For 6 point defects in crystals that contain titanium, the change in volume per atom and density of states near the Fermi level were calculated with r2SCAN using VASP, and the results are given below.

```
crystal      crystal structure                      defect  change in volume (%)  DOS within 0.4 eV of the Fermi level (states/eV per atom)
ZrHf4TiN6                   Cm                    12.5% Nb                -0.579                                                       0.32
TiTaAl12Mo2             I4/mmm  Si-doped, cell of 32 atoms                -0.165                                                       0.34
TiVSi4                  P2_1/m                    12.5% Zn                 0.630                                                       0.32
TiN                  rock salt                     3.7% Sc                 0.638                                                       0.40
TiNbAlC                  P-3m1                    12.5% Hf                 1.167                                                       0.33
Ti2CN                     R-3m                    6.25% Pb                 3.269                                                       0.31
```

No clear connection between the density of states near the Fermi level and the change in volume per atom appears in these data. The highest density of states near the Fermi level in the table belongs to TiN with 3.7% Sc, at 0.40 states/eV per atom, and the lowest to Ti2CN with 6.25% Pb, at 0.31 states/eV per atom.